For 8 phosphorus-doped crystals we calculated the change in volume per atom, density of states near the Fermi level and distance to the site's neighbours with r2SCAN in the unnamed code, and the table collects those values.

```
crystal  crystal structure                     defect  change in volume (%)  DOS within 0.4 eV of the Fermi level (states/eV per atom)  mean distance to neighbours (Å)
Hf5Te4                I4/m  P-doped, cell of 27 atoms                  -1.1                                                        0.6                           2.6837
NbSi5C6               P3m1  P-doped, cell of 48 atoms                   2.4                                                        0.2                           2.1550
Ir3S8                  R-3  P-doped, cell of 33 atoms                  -0.5                                                        0.1                           2.3085
TiTa3C4              Pm-3m  P-doped, cell of 32 atoms                   3.2                                                        0.3                           2.3985
Zr5Te4                I4/m  P-doped, cell of 27 atoms                  -1.0                                                        0.7                           2.7111
Hf6O                 P-31c  P-doped, cell of 42 atoms                   2.2                                                        0.5                           2.4614
HfTa3C4              Pm-3m  P-doped, cell of 32 atoms                   2.9                                                        0.3                           2.4219
Nb4N3               I4/mmm  P-doped, cell of 35 atoms                   3.2                                                        0.4                           2.3752
```

Now compare density of states near the Fermi level with distance to the site's neighbours: crystals with a higher density of states near the Fermi level mostly have a larger distance to the site's neighbours too. Not every crystal fits, though. P-doped Nb4N3 has a density of states near the Fermi level of 0.4 states/eV per atom against 0.3 states/eV per atom for P-doped HfTa3C4, but its distance to the site's neighbours, at 2.3752 Å, is smaller than the 2.4219 Å of P-doped HfTa3C4.